Calculated electron affinity and minimum direct gap of sheets that contain oxygen

The table below lists the electron affinity and minimum direct gap of 7 sheets that contain oxygen, as calculated with PBE0@PBE in GPAW. The calculations start from structures that had already been relaxed at the r2SCAN+D3(BJ) level.

```json
[
  {"crystal": "AlHO2", "form": "2 layers", "electron affinity (eV)": 0.610, "minimum direct gap (eV)": 6.688},
  {"crystal": "CaH2O2", "form": "3 layers", "electron affinity (eV)": 0.539, "minimum direct gap (eV)": 6.065},
  {"crystal": "MgH2O2", "form": "3 layers", "electron affinity (eV)": 0.519, "minimum direct gap (eV)": 5.675},
  {"crystal": "BiClO", "form": "2 layers", "electron affinity (eV)": 4.183, "minimum direct gap (eV)": 5.049},
  {"crystal": "PbO", "form": "3 layers", "electron affinity (eV)": 2.006, "minimum direct gap (eV)": 4.208},
  {"crystal": "Ge2CO2", "form": "single layer", "electron affinity (eV)": 4.893, "minimum direct gap (eV)": 3.864},
  {"crystal": "AgNO2", "form": "3 layers", "electron affinity (eV)": 4.802, "minimum direct gap (eV)": 3.612}
]
```

The electron affinity and the minimum direct gap tend to move in opposite directions: where the electron affinity is larger, the minimum direct gap is mostly smaller. AlHO2 and MgH2O2 illustrate that the relation is not strict: AlHO2 has the larger electron affinity of the two (0.610 eV against 0.519 eV), yet the larger minimum direct gap (6.688 eV against 5.675 eV). The electron affinity ranges from 0.519 eV for MgH2O2 to 4.893 eV for Ge2CO2.